## Density of states near the Fermi level and work function for a set of single layers

For 8 single layers, the density of states near the Fermi level and work function were calculated with RPBE, using VASP 6.6.1, and are collected in the table that follows. The structures on which these results rest had been relaxed with PBEsol beforehand.

| crystal | DOS within 0.2 eV of the Fermi level (states/eV per atom) | work function (eV) |
|---|---|---|
| Cr3S4 | 0.58 | 5.167 |
| Cr3Se4 | 0.46 | 4.992 |
| NbW3S8 | 0.31 | 5.611 |
| Cr3Te4 | 0.49 | 4.801 |
| ZrSnSe4 | 0.19 | 5.722 |
| TaWTe4 | 0.65 | 4.767 |
| NbW3O8 | 0.11 | 6.774 |
| GaSbTe3 | 0.39 | 4.779 |

- A general tendency may be observed here: the higher the density of states near the Fermi level, the smaller, as a rule, the work function.
- Consider, as a counterexample, Cr3S4 and GaSbTe3. The density of states near the Fermi level is 0.58 states/eV per atom for Cr3S4 and 0.39 states/eV per atom for GaSbTe3, whereas the work function is 5.167 eV and 4.779 eV, so the work function of Cr3S4 is larger despite its higher density of states near the Fermi level.
- The 3 crystals that contain tellurium have a mean density of states near the Fermi level of 0.51 states/eV per atom, the others one of 0.33 states/eV per atom.
- The density of states near the Fermi level ranges from 0.11 states/eV per atom for NbW3O8 to 0.65 states/eV per atom for TaWTe4.